SIESTA was used with PBE+D3 to calculate the band gap, effective hole mass and effective electron mass of 19 crystals of three elements. The table gives the results. Before these calculations, the structures had been relaxed with PBEsol.

```
crystal,structure,band gap (eV),hole mass (mₑ),electron mass (mₑ)
Ga4GeO8,C2/m,2.218,3.1,0.26
Al3In2As5,Imm2,0.917,0.4,0.07
Sr2SnO4,I4/mmm,2.824,1.3,0.36
Ge2SiN4,P2_1/m,2.816,1.3,0.36
ZnIn2Se4,Ama2,0.864,0.5,0.11
ZnSnO3,R32,1.237,1.8,0.19
Zn5SeS4,R3m,1.966,0.4,0.17
AlInO3,R3c,2.524,3.0,0.28
Al3InO6,R3,3.735,2.2,0.36
MgSiN2,Pna2_1,4.210,1.4,0.35
Ga3AsP2,P3m1,1.341,0.2,0.11
MgHg4S5,I-4m2,0.305,0.1,0.05
MgCdTe2,P-4m2,1.642,0.3,0.13
LiCuS,P4_2/mmc,0.680,0.3,0.13
GaAlSb2,P3m1,0.426,0.1,0.05
AlGa3O6,R3,3.296,1.5,0.27
CsSrCl3,Cmcm,5.629,1.6,0.43
Ba2CaAs2,Cmc2_1,1.025,0.5,0.37
Al2In3As5,Imm2,0.531,0.3,0.05
```

Where the effective electron mass is larger, the band gap is mostly larger too. Ba2CaAs2 and AlGa3O6 break the tendency. With 0.37 mₑ, the effective electron mass of Ba2CaAs2 is larger than the 0.27 mₑ of AlGa3O6. Its band gap, 1.025 eV, is smaller than the 3.296 eV of AlGa3O6.

CsSrCl3 has the largest band gap in the table, at 5.629 eV. MgHg4S5 has the smallest, at 0.305 eV. Of the crystals listed, 4 contain arsenic. Their band gap averages 0.954 eV, against 2.291 eV for the others.